Mean nearest-neighbour distance and formation energy for crystals of three elements

The mean nearest-neighbour distance and formation energy given below for 6 crystals of three elements were obtained from SevenNet-l3i5 calculations performed with SevenNet 0.13.0.

| crystal | structure | mean nearest-neighbour distance (Å) | formation energy (eV/atom) |
|---|---|---|---|
| Zr2RuN3 | P-3m1 | 2.2492 | -0.9227 |
| Sc3InN4 | C2/c | 2.2521 | -1.3807 |
| LiFeAs | P4/nmm | 2.5405 | -0.4754 |
| Al3SbAs2 | I-4m2 | 2.5418 | -0.3641 |
| Y3AlC | Pm-3m | 2.6491 | -0.4592 |
| Eu3Te2S | P-3m1 | 3.1413 | -1.8068 |

The mean nearest-neighbour distance ranges from 2.2492 Å for Zr2RuN3 to 3.1413 Å for Eu3Te2S. For the crystals considered here, knowing the mean nearest-neighbour distance gives little indication of the formation energy.